Calculations with PBE in VASP yield the outward shift of the neighbours and density of states near the Fermi level for 10 point defects in crystals that contain phosphorus. These values make up the table.

```json
[
  {"crystal": "Ni2P", "crystal structure": "P-62m", "defect": "Ni vacancy (4-fold site), cell of 26 atoms", "mean outward shift of neighbours (Å)": -0.08, "DOS within 0.4 eV of the Fermi level (states/eV per atom)": 0.57},
  {"crystal": "TaWMo2P4", "crystal structure": "Cm", "defect": "P vacancy (next to 3 Mo and 3 W), cell of 23 atoms", "mean outward shift of neighbours (Å)": 0.03, "DOS within 0.4 eV of the Fermi level (states/eV per atom)": 0.55},
  {"crystal": "Na2Re2AsP", "crystal structure": "P4mm", "defect": "Re vacancy, +3% biaxial strain in the (001) plane, cell of 23 atoms", "mean outward shift of neighbours (Å)": -0.01, "DOS within 0.4 eV of the Fermi level (states/eV per atom)": 0.54},
  {"crystal": "ZrTiPTe2", "crystal structure": "–", "defect": "Te vacancy (next to 1 Ti and 2 Zr), sheet, cell of 19 atoms", "mean outward shift of neighbours (Å)": 0.08, "DOS within 0.4 eV of the Fermi level (states/eV per atom)": 0.51},
  {"crystal": "Mg2Ni3P", "crystal structure": "R-3m", "defect": "P vacancy, cell of 23 atoms", "mean outward shift of neighbours (Å)": 0.05, "DOS within 0.4 eV of the Fermi level (states/eV per atom)": 0.48},
  {"crystal": "CuSnPF", "crystal structure": "P4/mmm", "defect": "Sn-on-Cu antisite, cell of 32 atoms", "mean outward shift of neighbours (Å)": 0.31, "DOS within 0.4 eV of the Fermi level (states/eV per atom)": 0.22},
  {"crystal": "AlGaSbP", "crystal structure": "R3m", "defect": "P vacancy, cell of 27 atoms", "mean outward shift of neighbours (Å)": -0.53, "DOS within 0.4 eV of the Fermi level (states/eV per atom)": 0.22},
  {"crystal": "Cu3P", "crystal structure": "P-3c1", "defect": "Cu vacancy (next to 9 Cu and 3 P), cell of 23 atoms", "mean outward shift of neighbours (Å)": -0.09, "DOS within 0.4 eV of the Fermi level (states/eV per atom)": 0.19},
  {"crystal": "AlGa5P2N4", "crystal structure": "P3m1", "defect": "Al-on-P antisite (next to 4 Ga), cell of 36 atoms", "mean outward shift of neighbours (Å)": 0.05, "DOS within 0.4 eV of the Fermi level (states/eV per atom)": 0.10},
  {"crystal": "Al3GaPN3", "crystal structure": "P3m1", "defect": "Al-on-Ga antisite, cell of 32 atoms", "mean outward shift of neighbours (Å)": -0.06, "DOS within 0.4 eV of the Fermi level (states/eV per atom)": 0.06}
]
```

Of all crystals in the table, the Ni vacancy in Ni2P has the highest density of states near the Fermi level, at 0.57 states/eV per atom. The lowest density of states near the Fermi level belongs to the Al-on-Ga antisite in Al3GaPN3, at 0.06 states/eV per atom. The outward shift of the neighbours and the density of states near the Fermi level show no clear relation in this table. A mean density of states near the Fermi level of 0.13 states/eV per atom holds for the 3 crystals that contain gallium. The rest have a mean of 0.44 states/eV per atom.